Table of surface energy and mean nearest-neighbour distance for films with (110) faces

For 8 films with (110) faces, we worked out the surface energy and mean nearest-neighbour distance. The method was PET-OMat-S, and the program was UPET. The table shows the values.

| crystal | crystal structure | film | surface energy (J/m²) | mean nearest-neighbour distance (Å) |
|---|---|---|---|---|
| FeNi(110) | P4/mmm | 3.5 Å | 2.449 | 2.438 |
| Fe4Co(110) | I4/m | 4.5 Å | 2.576 | 2.412 |
| CaCrO4(110) | I4_1/amd | 7.8 Å | 0.418 | 1.776 |
| TaC(110) | zinc blende | 8.5 Å | 2.042 | 2.044 |
| GaSb(110) | zinc blende | 4.3 Å | 0.377 | 2.641 |
| Fe2CoPd(110) | P4/mmm | 7.8 Å | 1.990 | 2.464 |
| MgF2(110) | rutile | 13.1 Å | 0.628 | 1.978 |
| HfTiN2(110) | P4/mmm | 4.3 Å | 1.159 | 2.120 |

The mean nearest-neighbour distance does not tell us much about the surface energy in this table. There is no clear pattern. The highest surface energy belongs to Fe4Co(110), with 2.576 J/m². The lowest surface energy belongs to GaSb(110), with 0.377 J/m². The mean surface energy is 2.338 J/m² for the 3 crystals that contain iron. It is 0.925 J/m² for the other crystals.